Calculated surface energy, work function and mean nearest-neighbour distance of films that contain copper

Listed below are the surface energy, work function and mean nearest-neighbour distance of 10 films that contain copper. All values were calculated with PBEsol in GPAW.

| crystal | crystal structure | film | surface energy (J/m²) | work function (eV) | mean nearest-neighbour distance (Å) |
|---|---|---|---|---|---|
| CdCuS2(11-20) | P3m1 | 3.8 Å | 0.375 | 5.84 | 2.2232 |
| CuAuSnBi(11-20) | P3m1 | 8.7 Å | 0.719 | 4.44 | 2.6586 |
| Al2GaCu2(11-20) | P3m1 | 8.2 Å | 1.019 | 4.52 | 2.4739 |
| CuAg(001) | P2_1/m | 17.9 Å | 1.317 | 4.47 | 2.5537 |
| CoCuSi4(11-20) | R-3m | 7.7 Å | 1.321 | 4.65 | 2.3077 |
| ZnCu2(001) | Cmcm | 7.4 Å | 1.592 | 4.57 | 2.5185 |
| LaCu2Si2(100) | I4/mmm | 6.2 Å | 1.647 | 3.93 | 2.5137 |
| AlNi2Cu(110) | Pmm2 | 4.2 Å | 1.685 | 4.89 | 2.4252 |
| Ni2Cu3(001) | Immm | 6.2 Å | 2.041 | 4.83 | 2.4431 |
| TiCu(100) | P4/nmm | 6.2 Å | 2.284 | 3.66 | 2.5256 |

As a tendency, a smaller work function is found together with a larger mean nearest-neighbour distance. CuAuSnBi(11-20) runs against this tendency: its mean nearest-neighbour distance is larger than that of TiCu(100) (2.6586 Å vs. 2.5256 Å), but its work function is larger (4.44 eV vs. 3.66 eV). The mean nearest-neighbour distance is largest for CuAuSnBi(11-20) (2.6586 Å) and smallest for CdCuS2(11-20) (2.2232 Å).